For 13 crystals of three elements, the following table gives the formation energy and density of states near the Fermi level. These values come from calculations with PBE, carried out in VASP. The mean atomic mass requires no calculation of the crystal at all, since it follows from the formula.

```
crystal    structure  formation energy (eV/atom)  DOS within 0.2 eV of the Fermi level (states/eV per atom)  mean atomic mass (u)
LaTiPt2      Heusler                      -0.640                                                        1.3                144.23
NiPtSi      P6_3/mmc                      -0.459                                                        0.6                 93.95
CaMnSb2       I4/mmm                      -0.404                                                        0.6                 84.63
Mg3ZnN         Pm-3m                      -0.326                                                        0.3                 30.46
SiSnSe4         Cmmm                      -0.072                                                        0.3                 77.11
HfTaW4         F-43m                      -0.071                                                        0.5                182.47
Ni3CuSn2       P-6m2                      -0.066                                                        0.5                 79.51
Mn2Fe3Ni5       P2/m                      -0.026                                                        0.7                 57.09
Al2NiB6         R-3m                      -0.013                                                        0.3                 19.72
WTeSe6           R-3                       0.011                                                        0.6                 98.16
MgNi3Si        Pm-3m                       0.036                                                        0.6                 45.69
CoNiRu2       P4/mmm                       0.297                                                        1.6                 79.94
Ru2TeC        Pmn2_1                       0.314                                                        0.6                 85.44
```

In this table, the formation energy and the mean atomic mass show no clear relation to each other.